# Table of mean nearest-neighbour distance and density for crystals of space group I-4 that contain oxygen

Listed are 11 crystals of space group I-4 that contain oxygen with their mean nearest-neighbour distance and density, as calculated by PET-OMat-S in UPET 0.3.1. The mean atomic mass follows directly from the formula of each crystal and is not a calculated result.

| crystal | mean nearest-neighbour distance (Å) | density (g/cm³) | mean atomic mass (u) |
|---|---|---|---|
| CuSO4 | 1.572 | 3.194 | 26.6 |
| ZrHf2TiO8 | 1.983 | 7.754 | 52.0 |
| NaLaW2O8 | 1.945 | 6.322 | 54.8 |
| VBO4 | 1.515 | 2.317 | 21.0 |
| LiPbBO4 | 1.646 | 5.631 | 41.3 |
| LiFePO4 | 1.690 | 2.981 | 22.5 |
| LiSiBO4 | 1.585 | 2.678 | 15.7 |
| LiGeBO4 | 1.603 | 3.537 | 22.1 |
| AlPO4 | 1.573 | 2.097 | 20.3 |
| Hf2NbAlO8 | 1.910 | 7.774 | 50.4 |
| LiSnBO4 | 1.631 | 4.129 | 28.6 |

Values of the mean nearest-neighbour distance range from 1.515 Å for VBO4 to 1.983 Å for ZrHf2TiO8. The mean nearest-neighbour distance and the density tend to rise together, with a larger mean nearest-neighbour distance usually accompanied by a higher density. An exception is seen for LiFePO4 and LiGeBO4: LiFePO4 has the larger mean nearest-neighbour distance of the two (1.690 Å against 1.603 Å), yet its density is lower (2.981 g/cm³ against 3.537 g/cm³). For LiSiBO4, a larger mean nearest-neighbour distance is obtained than for CuSO4 (1.585 Å against 1.572 Å). Even so, the density of LiSiBO4 (2.678 g/cm³) is lower than that of CuSO4 (3.194 g/cm³), so this pair runs counter to the tendency as well.